### Values of elastic constant C11, Young's modulus and maximum zone-centre phonon frequency without LO shift for crystals that contain iodine

This table covers 15 crystals that contain iodine. For each crystal it gives elastic constant C11, Young's modulus and maximum zone-centre phonon frequency without LO shift, as calculated with PBE in VASP 6.6.1.

| crystal | structure | C11 (GPa) | Young's modulus (GPa) | max. phonon at Γ, no LO shift (cm⁻¹) |
|---|---|---|---|---|
| TlI | rock salt | 32 | 15.54 | 41 |
| Na6IBrO2 | P4/mmm | 58 | 50.86 | 363 |
| Hf2Sn2PI | P4mm | 140 | 85.42 | 230 |
| LiNiIO6 | P312 | 219 | 75.67 | 660 |
| AgI | zinc blende | 31 | 17.72 | 90 |
| ScSnSe2I | I-4m2 | 48 | 31.31 | 238 |
| BaI2 | fluorite | 37 | 18.52 | 73 |
| Cs2LiLaI6 | Fm-3m | 19 | 14.50 | 165 |
| Ca3PI3 | Pm-3m | 71 | 48.84 | 186 |
| Tl3I2Br | P-6m2 | 17 | 13.83 | 88 |
| Pd8PI | P-4 | 169 | 91.58 | 313 |
| NaCuI2 | P4/mmm | 41 | 29.03 | 179 |
| CsSrI3 | cubic perovskite | 30 | 15.65 | 130 |
| Ag3IBr2 | P-3m1 | 49 | 24.68 | 115 |
| Tl2IBr | P4/mmm | 34 | 14.84 | 85 |

Of the crystals in the table, LiNiIO6 has the highest maximum zone-centre phonon frequency without LO shift, at 660 cm⁻¹. The lowest maximum zone-centre phonon frequency without LO shift belongs to TlI, at 41 cm⁻¹. Where the maximum zone-centre phonon frequency without LO shift is higher, the Young's modulus is usually higher too. The tendency fails for Cs2LiLaI6 and BaI2. The maximum zone-centre phonon frequency without LO shift is 165 cm⁻¹ for Cs2LiLaI6 and 73 cm⁻¹ for BaI2. The Young's modulus is 14.50 GPa for Cs2LiLaI6 and 18.52 GPa for BaI2, so that of Cs2LiLaI6 is lower. Another departure from the tendency involves Tl3I2Br and TlI. Of the two, Tl3I2Br has the higher maximum zone-centre phonon frequency without LO shift (88 cm⁻¹ versus 41 cm⁻¹). Its Young's modulus is lower, however, with 13.83 GPa versus 15.54 GPa for TlI. The 3 crystals that contain thallium have a mean maximum zone-centre phonon frequency without LO shift of 71 cm⁻¹. For the others the mean is 228 cm⁻¹.